All values in the table are calculated results: the formation energy, effective electron mass and band gap of 10 crystals of space group Cc, obtained with PBEsol in VASP 6.6.1.

| crystal | formation energy (eV/atom) | electron mass (mₑ) | band gap (eV) |
|---|---|---|---|
| AlGaInAs3 | -0.3065 | 0.040 | 0.6 |
| SiO2 | -2.8837 | 0.555 | 5.6 |
| Zn3GaBN4 | -0.1801 | 0.258 | 0.7 |
| GaSbSe3 | -0.3467 | 0.392 | 0.8 |
| Zn4GeS6 | -0.5968 | 0.267 | 1.3 |
| ScAlAsP | -0.6301 | 2.072 | 1.2 |
| AlGaSe3 | -0.6797 | 0.165 | 1.5 |
| Zn3AlGaN4 | -0.3678 | 0.231 | 0.9 |
| SnCO4 | -1.2603 | 0.549 | 2.2 |
| LaScBe2O5 | -3.1597 | 1.342 | 4.2 |

When we compare the band gap with the formation energy, we see that a larger band gap usually comes with a lower formation energy. This does not hold for SiO2 and LaScBe2O5, though: the band gap of SiO2 is larger (5.6 eV compared with 4.2 eV), yet its formation energy is higher than that of LaScBe2O5 (-2.8837 eV/atom compared with -3.1597 eV/atom).

Keep in mind that these calculations cannot show whether every one of these crystals can be made. Some are only known on paper.